Listed below are effective hole mass and band gap of 10 crystals of space group C2/m that contain oxygen. Every value was calculated with mBJ using VASP. The crystal structures were relaxed beforehand with another method, r2SCAN.

\begin{tabular}{lrr}
\hline
crystal & hole mass (mₑ) & band gap (eV) \\
\hline
Ge3SnO8 & 1.70 & 3.164 \\
ZrGe3O8 & 1.92 & 3.763 \\
LuYSi2O7 & 4.06 & 6.882 \\
La2Si2O7 & 2.93 & 4.930 \\
TaFePb2O6 & 0.58 & 1.672 \\
LaTaPb2O6 & 1.02 & 3.121 \\
NbNO & 1.37 & 2.233 \\
In2Ge2O7 & 2.00 & 4.321 \\
Ca6Si2SO & 0.34 & 1.026 \\
ScTaPb2O6 & 0.82 & 3.434 \\
\hline
\end{tabular}

LuYSi2O7 shows the largest band gap here (6.882 eV), Ca6Si2SO the smallest (1.026 eV). The band gap and the effective hole mass tend to rise together: a crystal whose band gap is larger usually has a larger effective hole mass. Compare ScTaPb2O6 with NbNO: ScTaPb2O6 has the larger band gap, 3.434 eV against 2.233 eV, and still its effective hole mass (0.82 mₑ) is smaller than that of NbNO (1.37 mₑ).